We start from a table of 13 point defects in crystals that contain oxygen. For each one it gives the distance to the site's neighbours, maximum gap near the Fermi level and change in volume per atom, as calculated with PBEsol in VASP 6.6.1.

| crystal | crystal structure | defect | mean distance to neighbours (Å) | max. gap near the Fermi level (eV) | change in volume (%) |
|---|---|---|---|---|---|
| MgSiO3 | C2/c | Zn-doped, cell of 40 atoms | 2.114 | 4.37 | 0.367 |
| SiO2 | C2 | N-doped, cell of 24 atoms | 1.704 | 4.08 | 1.325 |
| LuY2ScO6 | P3m1 | F-doped, cell of 30 atoms | 2.292 | 3.88 | 0.709 |
| HfO2 | P4_2/nmc | 6.25% N, −2% biaxial strain in the (001) plane | 2.075 | 3.51 | 0.671 |
| NbAlO4 | C2/m | 16.7% Sn | 2.058 | 3.47 | 0.933 |
| ScAl2InO6 | R3 | 25% Si | 1.818 | 2.52 | -1.606 |
| AlGaO3 | P2_1 | 16.7% N | 1.888 | 2.51 | 3.592 |
| SrTiO3 | cubic perovskite | 25% La | 2.722 | 2.18 | 0.310 |
| HfSnO4 | Cmmm | 25% F, +3% biaxial strain in the (001) plane | 2.237 | 1.66 | 6.696 |
| MgZnO2 | C2 | Ga-doped, cell of 36 atoms | 1.892 | 1.62 | 0.789 |
| Zn3AlGaO6 | R3m | Mg-doped, cell of 44 atoms | 1.970 | 1.53 | 0.309 |
| Be3CdO4 | Pm | In-doped, cell of 32 atoms | 2.176 | 1.31 | 1.127 |
| WO3 | P4/nmm | Au-doped, cell of 32 atoms | 1.941 | 0.26 | -0.599 |

The largest change in volume per atom in the table is that of HfSnO4 with 25% F, at 6.696 %. At the other end stands ScAl2InO6 with 25% Si, with -1.606 %. The change in volume per atom does not follow the maximum gap near the Fermi level in any clear way for these crystals. Look at ScAl2InO6 with 25% Si (maximum gap near the Fermi level 2.52 eV, change in volume per atom -1.606 %) and AlGaO3 with 16.7% N (maximum gap near the Fermi level 2.51 eV, change in volume per atom 3.592 %): close in the one, clearly apart in the other.